Lithium-doped crystals: calculated substitution energy, change in volume per atom, distance to the site's neighbours and maximum gap near the Fermi level

In this example we computed the substitution energy, change in volume per atom, distance to the site's neighbours and maximum gap near the Fermi level of 11 lithium-doped crystals. Every calculation used PBEsol and was run in VASP.

```
crystal    crystal structure                                                              defect  substitution energy (eV)  change in volume (%)  mean distance to neighbours (Å)  max. gap near the Fermi level (eV)
GaAgTe2                I-42d                                          Li-doped, cell of 32 atoms                     0.182                -0.463                             2.66                                0.40
SnPb3Te4                 R3m                                          Li-doped, cell of 32 atoms                    -0.467                -1.127                             3.18                                0.51
BaSnO3      cubic perovskite                                          Li-doped, cell of 40 atoms                     4.981                -0.452                             2.87                                0.78
AgCl               rock salt                                          Li-doped, cell of 32 atoms                    -2.792                -0.779                             2.64                                0.79
Zn2CdSeS2               P3m1                                          Li-doped, cell of 24 atoms                    -0.706                -3.131                             2.41                                1.07
Mg2Cd3Te5                R3m                                          Li-doped, cell of 30 atoms                     0.912                -1.073                             2.71                                1.12
MgZn3O4                 P3m1  Li-doped, −2% biaxial strain in the (0001) plane, cell of 32 atoms                     0.427                -0.651                             1.95                                1.42
MgZnO2                  Pmmm                                          Li-doped, cell of 48 atoms                     2.736                -0.593                             2.16                                2.29
Mg2GaAgS4             Pmn2_1                                          Li-doped, cell of 32 atoms                    -2.034                -0.574                             2.45                                2.31
MgS                NiAs type                                          Li-doped, cell of 36 atoms                     1.662                -0.470                             2.60                                3.31
MgSiN2                  R-3m                                          Li-doped, cell of 28 atoms                     1.528                -0.709                             2.17                                4.46
```

Of all the crystals, Li-doped MgSiN2 had the largest maximum gap near the Fermi level (4.46 eV), while Li-doped GaAgTe2 had the smallest (0.40 eV). The maximum gap near the Fermi level and the distance to the site's neighbours tended to move in opposite directions. Crystals whose maximum gap near the Fermi level was larger mostly had a distance to the site's neighbours that was smaller. The trend did not hold for every pair. Li-doped MgS had the larger maximum gap near the Fermi level (3.31 eV against 1.42 eV), yet its distance to the site's neighbours (2.60 Å) was larger than that of Li-doped MgZn3O4 (1.95 Å). Averaged over the 6 crystals that contain magnesium, the maximum gap near the Fermi level was 2.48 eV. Averaged over the others, it was 0.71 eV. The defect energies were for neutral defects, with atoms exchanged with the pure elements.